# A table of shear modulus and minimum optical phonon frequency for crystals of space group Fmm2

Take 15 crystals of space group Fmm2. Their shear modulus and minimum optical phonon frequency were worked out with PET-MAD-S 1.6 in UPET, and that is what the table shows. The mean atomic mass isn't a result of the calculations. It follows directly from the formula.

| crystal | shear modulus (GPa) | mean atomic mass (u) | min. optical phonon at Γ (cm⁻¹) |
|---|---|---|---|
| VWMoSi6 | 170.7 | 55.47 | 154 |
| Cs2PtH3F3 | 7.3 | 57.88 | 69 |
| TaNb7N8 | 201.5 | 58.96 | 171 |
| NbWMoSi6 | 157.9 | 60.13 | 151 |
| WMo3N4 | 116.7 | 65.96 | 94 |
| TaWMoSi6 | 159.8 | 69.92 | 139 |
| W2MoSi5Ge | 165.1 | 75.19 | 144 |
| W5Si7Ge3 | 161.9 | 88.91 | 95 |
| InRh2Ge3 | 45.3 | 89.75 | 76 |
| V3GeTe5Se | 50.7 | 94.24 | 68 |
| ZrTa2NbSi2 | 101.6 | 100.37 | 115 |
| Ag2HgSnTe2S2 | 12.3 | 106.80 | 20 |
| PtRu7 | 139.3 | 112.82 | 95 |
| ZrHfTa2Si2 | 91.9 | 114.63 | 100 |
| W10Si5Ge | 126.8 | 128.22 | 96 |

TaNb7N8 comes out with the highest shear modulus in the table, 201.5 GPa, while Cs2PtH3F3 has the lowest, 7.3 GPa. The shear modulus and the minimum optical phonon frequency go the same way on the whole, in that the higher the one, the higher the other, as a rule rather than without fail. The tendency does not hold for every pair. W5Si7Ge3 has the higher shear modulus (161.9 GPa against 101.6 GPa for ZrTa2NbSi2), yet its minimum optical phonon frequency of 95 cm⁻¹ is lower than that of ZrTa2NbSi2, at 115 cm⁻¹. We see the same kind of exception again with PtRu7 and ZrHfTa2Si2. Here PtRu7 has the higher shear modulus, 139.3 GPa against 91.9 GPa for ZrHfTa2Si2, so you might expect its minimum optical phonon frequency to follow, but the minimum optical phonon frequency of PtRu7 is lower, at 95 cm⁻¹ compared with 100 cm⁻¹. Take VWMoSi6 170.7 GPa, NbWMoSi6 157.9 GPa, TaWMoSi6 159.8 GPa: only one element changes, down its group, but the shear modulus neither climbs nor drops all the way through.